This table covers 7 sheets that contain antimony. The mean nearest-neighbour distance, interlayer binding energy, layer spacing and minimum direct gap shown for each were calculated with rev-vdW-DF2, with VASP as the code.

\begin{tabular}{lrrrrr}
\hline
crystal & form & mean nearest-neighbour distance (Å) & binding energy of the two layers (J/m²) & layer spacing (Å) & minimum direct gap (eV) \\
\hline
Ge2Sb2S5 & parallel, S over Sb & 2.69 & 0.286 & 15.6918 & 0.545 \\
SnBiSbS4 & parallel, S over Sb & 2.78 & 0.274 & 12.8641 & 0.630 \\
Ge2BiSbSe5 & parallel, Se over Sb & 2.82 & 0.287 & 16.4694 & 0.409 \\
BiSbSe3 & turned 180°, Se over a deeper Se & 2.88 & 0.319 & 9.7390 & 0.483 \\
SnSb2Te4 & parallel, Te over a deeper Te & 3.08 & 0.357 & 13.8651 & 0.342 \\
SnBiSbTe4 & parallel, Te over Te & 3.09 & 0.183 & 15.1103 & 0.773 \\
PbSb2Te4 & parallel, Te over Te & 3.10 & 0.183 & 15.0934 & 0.722 \\
\hline
\end{tabular}

There is a tendency for a larger minimum direct gap to come with a lower interlayer binding energy, with some exceptions. The trend does not hold for BiSbSe3 and Ge2BiSbSe5. The minimum direct gap is 0.483 eV for BiSbSe3 and 0.409 eV for Ge2BiSbSe5, while the interlayer binding energy is 0.319 J/m² for BiSbSe3, which is higher than the 0.287 J/m² of Ge2BiSbSe5.